The following table holds calculated values of the ionisation energy and mean nearest-neighbour distance for 14 films that contain magnesium. The calculations were done with PBE in GPAW.

```
crystal            crystal structure                    film  ionisation energy (eV)  mean nearest-neighbour distance (Å)
MgCdTe2(11-20)                   R3m                   4.6 Å                     5.7                                2.755
MgTe(110)                zinc blende                   4.6 Å                     6.0                                2.735
SrMgTeSe(11-20)                  R3m                   4.3 Å                     4.7                                2.710
Mg3Te2S(10-10)                     –  12 Å, S at the surface                     5.7                                2.605
CaMgAl4Si4(11-20)                  –  8 Å, Mg at the surface                     4.3                                2.569
Mg2GeSe3(11-20)                P-3m1                   3.9 Å                     5.6                                2.537
MgZnSe2(10-10)                P6_3mc                   7.2 Å                     5.9                                2.455
MgSiAs2(110)                   I-42d                  10.5 Å                     5.2                                2.414
MgZnSeS(11-20)                  P3m1                   6.1 Å                     6.0                                2.366
MgZn2SeS2(100)                 I-4m2                   6.0 Å                     5.8                                2.361
MgCdO2(110)                   P4/mmm                  11.5 Å                     4.2                                2.208
Mg2ZnO3(001)                    Immm                  18.1 Å                     4.4                                2.089
MgSn2O3(010)                  P2_1/m                   6.0 Å                     4.6                                2.065
CaMgF4(010)                     Cmmm                   7.1 Å                     8.5                                2.063
```

When the crystals are compared by ionisation energy and by mean nearest-neighbour distance, no clear connection between the two is found. The highest ionisation energy in the table is found for CaMgF4(010) (8.5 eV), and the lowest for MgCdO2(110) (4.2 eV). For the 3 crystals that contain oxygen, the mean ionisation energy is 4.4 eV. For the remaining ones, it is 5.8 eV.